### Calculated values of formation energy and lattice parameter a for crystals of the CdI2 type

The table below lists 12 crystals of the CdI2 type together with their formation energy and lattice parameter a, all of which were calculated with LDA in Quantum ESPRESSO 7.5.

| crystal | formation energy (eV/atom) | a (Å) |
|---|---|---|
| BaSi2 | -0.446 | 4.009 |
| IrTe2 | -0.189 | 3.928 |
| HfTe2 | -0.828 | 3.841 |
| CaSi2 | -0.444 | 3.840 |
| NiTe2 | -0.229 | 3.815 |
| ZrSe2 | -1.350 | 3.692 |
| IrSe2 | -0.288 | 3.644 |
| PdS2 | -0.401 | 3.545 |
| Ti2S | -1.123 | 3.247 |
| Nb2C | -0.533 | 3.093 |
| Ag2F | -0.769 | 2.880 |
| Cu2Au | 0.058 | 2.712 |

The two ends of the table in lattice parameter a are BaSi2, with 4.009 Å, and Cu2Au, with 2.712 Å, the former having the largest lattice parameter a and the latter the smallest lattice parameter a. Comparing the lattice parameter a with the formation energy across the table, we find no consistent pattern connecting them. Grouping the table in two, the 3 crystals that contain tellurium reach a mean lattice parameter a of 3.861 Å, and the other crystals one of 3.407 Å.